Films with (001) faces that contain sulfur: calculated ionisation energy and band gap

The following table summarizes calculated ionisation energy and band gap for 9 films with (001) faces that contain sulfur. The calculations employed LAK as implemented in VASP 6.6.1. The crystal structures were relaxed beforehand with PBEsol.

| crystal | crystal structure | film | ionisation energy (eV) | band gap (eV) |
|---|---|---|---|---|
| Sr3Zn2S5(001) | – | 15 Å, Zn at the surface | 6.85 | 0.811 |
| Ge3Sn3S4O8(001) | – | 8 Å, S at the surface | 6.65 | 1.018 |
| Sr3Cd2S5(001) | – | 15 Å, Cd at the surface | 6.33 | 1.127 |
| SnS2(001) | Fd-3m | 10.3 Å | 6.26 | 1.410 |
| CdS(001) | rock salt | 5.4 Å | 5.63 | 1.616 |
| BaSeS3(001) | P2_1/m | 13.6 Å | 5.26 | 1.606 |
| SrS(001) | – | 15 Å, Sr at the surface | 4.87 | 3.061 |
| Sr3Pb2S5(001) | – | 15 Å, Pb at the surface | 4.77 | 1.754 |
| PbS(001) | rock salt | 5.9 Å | 4.53 | 2.103 |

The ionisation energy ranges from 4.53 eV for PbS(001) to 6.85 eV for Sr3Zn2S5(001). The ionisation energy generally runs counter to the band gap, being lower in crystals whose band gap is larger. A counterexample is given by CdS(001) and BaSeS3(001). With a band gap of 1.616 eV, CdS(001) exceeds BaSeS3(001) (1.606 eV) in this respect, but its ionisation energy, 5.63 eV, is higher than the 5.26 eV found for BaSeS3(001).